Results for density, formation energy and lattice parameter a of crystals of space group P3m1 that contain selenium

The density, formation energy and lattice parameter a of 11 crystals of space group P3m1 that contain selenium were calculated with PBE+D3(BJ) by means of GPAW. The values are reported in the table below.

| crystal | density (g/cm³) | formation energy (eV/atom) | a (Å) |
|---|---|---|---|
| ZrSn4TeSe9 | 6.039 | -0.533 | 3.827 |
| W2Mo2TeSe7 | 8.481 | -0.552 | 3.303 |
| Ga2TeSe | 5.299 | -0.416 | 3.937 |
| Zr4HfSe5S5 | 5.303 | -1.518 | 3.677 |
| V2TeSe3 | 6.447 | -0.589 | 3.374 |
| GeSn2Te3SeS2 | 6.200 | -0.159 | 3.966 |
| Sn4Te3Se3S2 | 6.109 | -0.283 | 3.866 |
| TaMo2SnSe3S5 | 6.252 | -0.676 | 3.318 |
| Ta4TeSe7 | 8.988 | -0.749 | 3.449 |
| K2Al2Se3S | 3.073 | -0.887 | 4.002 |
| TiReSe2S2 | 6.667 | -0.704 | 3.321 |

Among the crystals listed, K2Al2Se3S has the largest lattice parameter a, at 4.002 Å, whereas the smallest lattice parameter a, 3.303 Å, belongs to W2Mo2TeSe7. In general, a larger lattice parameter a is accompanied by a lower density, although the relation is not strict. An exception is provided by GeSn2Te3SeS2 and Zr4HfSe5S5. The lattice parameter a is larger for GeSn2Te3SeS2, at 3.966 Å compared with 3.677 Å, yet the density of GeSn2Te3SeS2 is higher, at 6.200 g/cm³ compared with 5.303 g/cm³.

Calculations of this kind do not show whether all of these crystals can be made, and some of them exist only on paper.